**Calculated values: transverse speed of sound, Drude plasma energy and elastic constant C12 of crystals that contain titanium**

The table lists the calculated transverse speed of sound, Drude plasma energy and elastic constant C12 of 9 crystals that contain titanium, obtained with PBEsol in the unnamed code.

```
crystal	transverse speed of sound (km/s)	Drude plasma energy (eV)	C12 (GPa)
HfTiPC (P4/mmm)	3.886	5.183	139.04
TiGa (P4/mmm)	3.432	4.974	72.77
TiMoGe2 (P4mm)	3.403	5.065	104.64
TiTaAlRh (P4mm)	3.002	3.563	79.41
TiAlNiIr (P4mm)	2.759	4.799	137.89
TiAlCuAg (P4mm)	2.741	4.928	87.47
TiTaAlRu (P4mm)	2.628	4.143	92.76
Ti2CuW (P4/mmm)	2.490	4.791	154.32
Ti2CuRh (P4/mmm)	2.293	4.075	164.32
```

In general, the transverse speed of sound is higher for crystals whose Drude plasma energy is higher. Ti2CuW runs against this tendency: its Drude plasma energy is higher than that of TiTaAlRh (4.791 eV vs. 3.563 eV), but its transverse speed of sound is lower (2.490 km/s vs. 3.002 km/s).